### The lattice parameter b, density and mean nearest-neighbour distance of crystals of space group P2 that contain oxygen

Calculated values of the lattice parameter b, density and mean nearest-neighbour distance are given below for 11 crystals of space group P2 that contain oxygen. They were obtained with PET-MAD-S 1.6, using UPET.

| crystal | b (Å) | density (g/cm³) | mean nearest-neighbour distance (Å) |
|---|---|---|---|
| ZrSiGeO6 | 6.12 | 2.93 | 1.691 |
| HfSiO4 | 5.77 | 4.55 | 1.704 |
| SnSiO4 | 5.01 | 3.87 | 1.705 |
| ZnCdMo2O8 | 5.83 | 5.89 | 1.864 |
| TiGe3O8 | 5.36 | 5.79 | 1.865 |
| MgCdMo2O8 | 5.79 | 5.40 | 1.869 |
| ZnCdWMoO8 | 5.81 | 6.92 | 1.875 |
| Ti3GeO8 | 5.44 | 4.79 | 1.876 |
| MgCdW2O8 | 5.78 | 7.46 | 1.887 |
| TaNbIn2O8 | 5.79 | 7.26 | 1.957 |
| ZrHf2TiO8 | 5.59 | 6.42 | 2.009 |

The largest lattice parameter b in the table is found for ZrSiGeO6 (6.12 Å), and the smallest lattice parameter b for SnSiO4 (5.01 Å). When the entries are compared, no systematic connection is found between the density and the lattice parameter b.